This table holds volume per atom, elastic constant C44, Poisson's ratio and shear modulus of 12 crystals of space group R3m that contain nickel. None of it is measured. I calculated everything with PET-OMat-S in UPET.

| crystal | volume per atom (Å³) | C44 (GPa) | Poisson's ratio | shear modulus (GPa) |
|---|---|---|---|---|
| Mn2NiAgSb2 | 19.766 | 28.70 | 0.363 | 25.3 |
| Mn2NiAuSb2 | 19.755 | 29.17 | 0.354 | 28.6 |
| SrTiNi2Bi2 | 23.067 | 32.58 | 0.269 | 33.2 |
| SrTiNi2P2 | 17.365 | 33.16 | 0.303 | 42.7 |
| SrTiNi2As2 | 18.782 | 34.34 | 0.283 | 41.6 |
| CoNiSi2Ge2 | 14.146 | 36.78 | 0.379 | 36.2 |
| SrTiNi2Sb2 | 21.588 | 38.64 | 0.256 | 41.6 |
| V2NiPtSi2 | 15.033 | 52.49 | 0.340 | 56.6 |
| Al2CoNi | 12.844 | 62.75 | 0.310 | 56.0 |
| Ti4CrFe2Ni | 13.201 | 79.05 | 0.324 | 66.6 |
| CoNi2Pt | 12.333 | 80.12 | 0.296 | 97.2 |
| TiTaNb2Ni8 | 12.849 | 80.85 | 0.307 | 87.1 |

The shear modulus does not track the Poisson's ratio here, as far as I can see.